## Gallium-doped crystals: maximum atomic spin moment, density of states near the Fermi level and distance to the site's neighbours

The maximum atomic spin moment, density of states near the Fermi level and distance to the site's neighbours given here for 8 gallium-doped crystals come from PBEsol calculations in the unnamed code.

| crystal | crystal structure | defect | max. spin moment of an atom (μB) | DOS within 0.4 eV of the Fermi level (states/eV per atom) | mean distance to neighbours (Å) |
|---|---|---|---|---|---|
| CdNi2O4 | I4_1/a | Ga-doped, cell of 28 atoms | 0.860 | 0.441 | 1.890 |
| KLaMoO4 | P4/nmm | Ga-doped, cell of 28 atoms | 0.539 | 0.324 | 2.091 |
| CoSi | CsCl type | Ga-doped, cell of 32 atoms | 0.565 | 0.661 | 2.460 |
| Co3Si | P6_3/mmc | Ga-doped, cell of 24 atoms | 1.049 | 1.364 | 2.475 |
| FeNi3 | Cu3Au type | Ga-doped, cell of 32 atoms | 2.881 | 0.924 | 2.502 |
| TiAlCo2 | Heusler | Ga-doped, cell of 32 atoms | 0.576 | 0.578 | 2.504 |
| Fe2CoNi2 | I4/mmm | Ga-doped, cell of 25 atoms | 2.443 | 1.107 | 2.508 |
| Al6Co3NiRu2 | Pmmm | Ga-doped, cell of 24 atoms | 0.167 | 0.476 | 2.664 |

Density of states near the Fermi level and maximum atomic spin moment tend to rise together: a higher density of states near the Fermi level mostly means a larger maximum atomic spin moment. Against this, Ga-doped CoSi has a higher density of states near the Fermi level than Ga-doped CdNi2O4 (0.661 states/eV per atom against 0.441 states/eV per atom) but a smaller maximum atomic spin moment (0.565 μB against 0.860 μB). The maximum atomic spin moment ranges from 0.167 μB for Ga-doped Al6Co3NiRu2 to 2.881 μB for Ga-doped FeNi3.